# Maximum shift of a host atom and outward shift of the neighbours in selenium vacancies

This table covers 13 selenium vacancies. Its columns hold the maximum shift of a host atom and outward shift of the neighbours, which we obtain from PET-OMat-S+D3(BJ) calculations in UPET.

```json
[
  {"crystal": "Cd3TeSeS", "crystal structure": "P3m1", "defect": "Se vacancy, −1.5% biaxial strain in the (0001) plane, cell of 23 atoms", "max. shift of a host atom (Å)": 0.80, "mean outward shift of neighbours (Å)": -0.30},
  {"crystal": "Ga8Se7S", "crystal structure": "P3m1", "defect": "Se vacancy (site 7 of 7), cell of 47 atoms", "max. shift of a host atom (Å)": 0.37, "mean outward shift of neighbours (Å)": -0.36},
  {"crystal": "Ga6In2Se5S3", "crystal structure": "P3m1", "defect": "Se vacancy (site 5 of 5), cell of 47 atoms", "max. shift of a host atom (Å)": 0.36, "mean outward shift of neighbours (Å)": -0.36},
  {"crystal": "InSe", "crystal structure": "P-6m2", "defect": "Se vacancy (site 1 of 2), cell of 31 atoms", "max. shift of a host atom (Å)": 0.32, "mean outward shift of neighbours (Å)": -0.32},
  {"crystal": "TiSn3Se4S4", "crystal structure": "P3m1", "defect": "Se vacancy (site 3 of 4), cell of 47 atoms", "max. shift of a host atom (Å)": 0.28, "mean outward shift of neighbours (Å)": 0.25},
  {"crystal": "BiSb3Te4Se2", "crystal structure": "Cm", "defect": "Se vacancy (next to 1 Bi and 5 Sb), cell of 29 atoms", "max. shift of a host atom (Å)": 0.25, "mean outward shift of neighbours (Å)": -0.13},
  {"crystal": "Sb3AsTe3Se3", "crystal structure": "Cm", "defect": "Se vacancy (next to 3 As and 3 Sb), cell of 29 atoms", "max. shift of a host atom (Å)": 0.21, "mean outward shift of neighbours (Å)": 0.00},
  {"crystal": "Mo2TeSeS2", "crystal structure": "P3m1", "defect": "Se vacancy, cell of 23 atoms", "max. shift of a host atom (Å)": 0.08, "mean outward shift of neighbours (Å)": -0.07},
  {"crystal": "W2Mo2Se7S", "crystal structure": "P3m1", "defect": "Se vacancy (site 4 of 7), cell of 35 atoms", "max. shift of a host atom (Å)": 0.07, "mean outward shift of neighbours (Å)": -0.06},
  {"crystal": "W4Se3S5", "crystal structure": "P3m1", "defect": "Se vacancy (site 3 of 3), cell of 35 atoms", "max. shift of a host atom (Å)": 0.07, "mean outward shift of neighbours (Å)": -0.06},
  {"crystal": "Zr2HfSe4S2", "crystal structure": "P3m1", "defect": "Se vacancy (site 3 of 4), cell of 35 atoms", "max. shift of a host atom (Å)": 0.06, "mean outward shift of neighbours (Å)": 0.06},
  {"crystal": "Mo2TeSe3", "crystal structure": "P3m1", "defect": "Se vacancy (site 1 of 3), cell of 23 atoms", "max. shift of a host atom (Å)": 0.05, "mean outward shift of neighbours (Å)": -0.01},
  {"crystal": "W3MoSeS7", "crystal structure": "P3m1", "defect": "Se vacancy, cell of 47 atoms", "max. shift of a host atom (Å)": 0.04, "mean outward shift of neighbours (Å)": -0.01}
]
```

Where the outward shift of the neighbours is larger, the maximum shift of a host atom tends to be smaller. The Se vacancy in TiSn3Se4S4 and the Se vacancy in W2Mo2Se7S break the tendency. The outward shift of the neighbours is larger for the Se vacancy in TiSn3Se4S4 (0.25 Å, against −0.06 Å), while the maximum shift of a host atom is larger for the Se vacancy in TiSn3Se4S4 (0.28 Å, against 0.07 Å).